Formation energy, density and mean nearest-neighbour distance across crystals of space group Cmcm

Calculated formation energy, density and mean nearest-neighbour distance for 11 crystals of space group Cmcm follow. Method: r2SCAN, program: the unnamed code. The mean atomic mass column comes from the chemical formula, not from the calculations.

```
crystal	formation energy (eV/atom)	density (g/cm³)	mean atomic mass (u)	mean nearest-neighbour distance (Å)
YAl2N3	-1.262	4.7	30.82	1.9839
Cu2O	-0.395	6.1	47.70	1.8563
Ti2Co2MoSi3	-0.671	6.2	49.23	2.3318
SrSnO3	-2.416	6.4	50.87	2.1687
Al3NiCuRh	-0.510	6.5	51.02	2.4634
Cu2S	-0.216	5.4	53.05	2.2006
Ni3Se2S	-0.198	6.0	61.01	2.2122
Cu2Se	-0.080	6.4	68.69	2.3264
ZrCu2	-0.039	7.8	72.77	2.5936
Cu2Te	0.088	6.8	84.90	2.4923
MgAu2P	-0.226	10.1	112.30	2.5915
```

ZrCu2 has the largest mean nearest-neighbour distance, 2.5936 Å. Cu2O has the smallest, 1.8563 Å. Crystals with a larger mean nearest-neighbour distance mostly have a higher density as well. Cu2S and Cu2O go against this tendency. Cu2S has the larger mean nearest-neighbour distance (2.2006 Å against 1.8563 Å), yet its density is lower: 5.4 g/cm³ against 6.1 g/cm³. Likewise, Ni3Se2S does not follow the tendency when set against SrSnO3. Its mean nearest-neighbour distance is larger (2.2122 Å compared with 2.1687 Å), and still its density is lower (6.0 g/cm³ compared with 6.4 g/cm³).